Calculated maximum zone-centre phonon frequency without LO shift, mean nearest-neighbour distance, maximum atomic spin moment and minimum optical phonon frequency of crystals that contain silicon

The table brings together 8 crystals that contain silicon and their maximum zone-centre phonon frequency without LO shift, mean nearest-neighbour distance, maximum atomic spin moment and minimum optical phonon frequency, every figure the result of a calculation with PBEsol, run in VASP.

| crystal | structure | max. phonon at Γ, no LO shift (cm⁻¹) | mean nearest-neighbour distance (Å) | max. spin moment of an atom (μB) | min. optical phonon at Γ (cm⁻¹) |
|---|---|---|---|---|---|
| MnSiO3 | R-3 | 760.99 | 1.831 | 4.35 | 173 |
| Fe2PtSi | F-43m | 275.50 | 2.519 | 2.67 | 185 |
| Fe2Si | P-3m1 | 375.62 | 2.360 | 2.52 | 224 |
| Fe3Si | Cu3Au type | 352.90 | 2.492 | 2.03 | 212 |
| Mn3Si | Cu3Au type | 375.89 | 2.502 | 1.60 | 232 |
| NbFeCoSi | F-43m | 297.08 | 2.512 | 1.09 | 209 |
| TiTaSi | half-Heusler | 287.56 | 2.634 | 1.02 | 141 |
| Ru2ReSi | Heusler | 226.74 | 2.600 | 0.39 | -48 |

MnSiO3 has the largest maximum atomic spin moment in the table, 4.35 μB, and Ru2ReSi the smallest maximum atomic spin moment, 0.39 μB. The maximum atomic spin moment and the mean nearest-neighbour distance pull in opposite directions for most of these crystals, a larger maximum atomic spin moment generally coming with a smaller mean nearest-neighbour distance. The trend is not without exceptions. The maximum atomic spin moment of Fe2PtSi is larger than that of Fe3Si, 2.67 μB compared with 2.03 μB, but the mean nearest-neighbour distance of Fe2PtSi is larger: 2.519 Å against 2.492 Å.

In the table of phonon frequencies, a negative value stands for an imaginary frequency, which means the structure is not stable in this form.